Films with (010) faces that contain arsenic: surface energy and electron affinity

The 6 films with (010) faces that contain arsenic in the following table were each treated with PBEsol in CP2K 2026.2, and the table shows the calculated surface energy and electron affinity.

```
crystal	crystal structure	film	surface energy (J/m²)	electron affinity (eV)
In6SbAs5(010)	Cm	13.1 Å	0.53	4.196
Ga5SbAs4(010)	Cm	6.1 Å	0.65	4.849
Ga2In2SbAs3(010)	Cm	10.6 Å	0.48	4.168
TaNbAs2(010)	Imm2	3.4 Å	1.95	4.949
AlIn2As2P(010)	Imm2	18.7 Å	0.56	4.181
AlIn3As2P2(010)	Cm	10.4 Å	0.64	4.346
```

If the crystals are compared in pairs, the one with the larger electron affinity usually also has the higher surface energy. In6SbAs5(010) and AlIn2As2P(010) go against this tendency. The electron affinity is larger for In6SbAs5(010) (4.196 eV) than for AlIn2As2P(010) (4.181 eV), whereas the surface energy of In6SbAs5(010), 0.53 J/m², is lower than that of AlIn2As2P(010), 0.56 J/m². Of the crystals in the table, 3 contain antimony. Their mean surface energy is 0.55 J/m², whereas that of the rest is 1.05 J/m².